### The band gaps of crystals that contain aluminium

VASP calculations with HSEsol gave the band gaps of the 17 crystals that contain aluminium tabulated below. Before these calculations, each structure was relaxed with r2SCAN. Unlike the other columns, the mean atomic mass needs no calculation. The formula gives it.

| crystal | mean atomic mass (u) | band gap (eV) |
|---|---|---|
| Al5BN6 (P3m1) | 19.15 | 5.53 |
| MgZrAl2O6 (R32) | 26.55 | 5.33 |
| LaScAl2O6 (P-3m1) | 33.38 | 4.95 |
| ScAl2Ga2InN6 (Cm) | 36.44 | 3.18 |
| YAl3N4 (Pm-3m) | 28.23 | 2.75 |
| YAlBN3 (P3m1) | 28.12 | 2.71 |
| Al2Se2S (Cm) | 48.79 | 2.19 |
| YAlIn2N4 (P1) | 50.19 | 1.98 |
| Al6PN5 (Cm) | 21.91 | 1.55 |
| AlGeP (P3m1) | 43.53 | 1.23 |
| AlGaSbAs (R3m) | 73.35 | 1.05 |
| AlIn5As5P (Pm) | 83.89 | 0.70 |
| AlGaRh2 (Heusler) | 75.63 | 0.00 |
| Al2Ga3InSb3N3 (P31m) | 65.44 | 0.00 |
| Ti3Al (P6_3/mmc) | 42.65 | 0.00 |
| Al2Ga3InAs3N3 (P31m) | 53.73 | 0.00 |
| AlGa2As2N (P3m1) | 55.05 | 0.00 |

Now compare mean atomic mass and band gap. Crystals with a higher mean atomic mass mostly have a smaller band gap. This is a tendency, not a strict rule. Here is a case that breaks the rule. ScAl2Ga2InN6 has a mean atomic mass of 36.44 u, Al6PN5 one of 21.91 u. So the mean atomic mass is higher for ScAl2Ga2InN6. Its band gap is 3.18 eV, though, and that is larger than 1.55 eV for Al6PN5. Split the table in two. The 4 crystals that contain arsenic have a mean band gap of 0.44 eV. The others have a mean of 2.42 eV.